The table below lists the lattice parameter b and refractive index of 17 crystals of space group P2, all calculated with PBEsol in VASP 6.6.1.

| crystal | b (Å) | long-wavelength refractive index |
|---|---|---|
| TiSiCO6 | 5.54 | 1.779 |
| ZrHfSi2O8 | 5.40 | 2.014 |
| SiGe2SnO8 | 5.38 | 2.088 |
| MgZnTe2O8 | 5.63 | 2.134 |
| HfSn3O8 | 5.73 | 2.151 |
| Ge3SnO8 | 5.44 | 2.161 |
| Hf2TiGeO8 | 5.43 | 2.175 |
| ZrHfTiSiO8 | 5.41 | 2.181 |
| ZrHfTiGeO8 | 5.45 | 2.198 |
| La2TaNbO8 | 5.66 | 2.211 |
| LaLuTaNbO8 | 5.53 | 2.224 |
| Lu2TaNbO8 | 5.36 | 2.233 |
| YScTaNbO8 | 5.60 | 2.251 |
| HfTi2SnO8 | 5.46 | 2.269 |
| HfTi2GeO8 | 5.36 | 2.303 |
| YScNb2O8 | 5.40 | 2.308 |
| Nb2GaInO8 | 5.71 | 2.323 |

Of all the entries, TiSiCO6 has the lowest refractive index (1.779), while Nb2GaInO8 has the highest (2.323). There is no clear trend linking lattice parameter b and refractive index among the entries here. Although TiSiCO6 and LaLuTaNbO8 nearly match in lattice parameter b (5.54 Å, 5.53 Å), their refractive index values of 1.779 and 2.224 are clearly apart. If you take the 4 entries that contain silicon, their refractive index averages 2.015. For the others the average is 2.226.